**Crystals of two elements: calculated formation energy and density**

Listed below are the calculated formation energy and density of 9 crystals of two elements. The calculations were done with MACE-MPA-0 in MACE 0.3.16.

| crystal | formation energy (eV/atom) | density (g/cm³) |
|---|---|---|
| Ce2Sb (I4/mmm) | -0.7351 | 7.6 |
| In4Au (Ccce) | -0.1229 | 8.5 |
| RbAu (CsCl type) | -0.2858 | 6.4 |
| TiAl (CsCl type) | -0.2653 | 3.8 |
| NiCu7 (Im-3m) | 0.0396 | 8.8 |
| B4C (Cm) | -0.0738 | 2.5 |
| MoN (P6_3/mmc) | -0.4018 | 9.2 |
| Mn2Fe5 (R-3m) | 0.0606 | 8.5 |
| TaSb2 (I4/mcm) | -0.0551 | 10.7 |

At the two ends of the range in density are TaSb2, with 10.7 g/cm³, and B4C, with 2.5 g/cm³. The density does not follow the formation energy in any obvious way here.